Films with (10-10) faces that contain tellurium: mean nearest-neighbour distance and surface energy

The following table gives calculated values of mean nearest-neighbour distance and surface energy for 9 films with (10-10) faces that contain tellurium. All calculations used PBEsol and were run in GPAW.

<table>
<tr><th>crystal</th><th>crystal structure</th><th>film</th><th>mean nearest-neighbour distance (Å)</th><th>surface energy (J/m²)</th></tr>
<tr><td>Pb3Te2Se(10-10)</td><td>P-3m1</td><td>7.7 Å</td><td>2.9536</td><td>0.421</td></tr>
<tr><td>RhTe2(10-10)</td><td>CdI2 type</td><td>16.9 Å</td><td>2.5953</td><td>0.793</td></tr>
<tr><td>NiTe(10-10)</td><td>NiAs type</td><td>13.8 Å</td><td>2.5745</td><td>0.635</td></tr>
<tr><td>GeTe(10-10)</td><td>NiAs type</td><td>11.0 Å</td><td>2.8656</td><td>0.369</td></tr>
<tr><td>CoTe(10-10)</td><td>NiAs type</td><td>6.7 Å</td><td>2.5168</td><td>0.680</td></tr>
<tr><td>Sn3Te2Se(10-10)</td><td>P-3m1</td><td>15.1 Å</td><td>2.9376</td><td>0.399</td></tr>
<tr><td>ScTe(10-10)</td><td>NiAs type</td><td>7.0 Å</td><td>2.8522</td><td>0.680</td></tr>
<tr><td>CrFeTe2(10-10)</td><td>P-3m1</td><td>6.9 Å</td><td>2.5777</td><td>0.790</td></tr>
<tr><td>CsTaTe3(10-10)</td><td>P6_3/mmc</td><td>6.9 Å</td><td>2.9786</td><td>0.108</td></tr>
</table>

In general, the larger the mean nearest-neighbour distance, the lower the surface energy, although the trend is not strict. Compare RhTe2(10-10) and CoTe(10-10): the mean nearest-neighbour distance is 2.5953 Å for RhTe2(10-10) and 2.5168 Å for CoTe(10-10), so RhTe2(10-10) has the larger mean nearest-neighbour distance. Its surface energy, however, is higher: 0.793 J/m² against 0.680 J/m².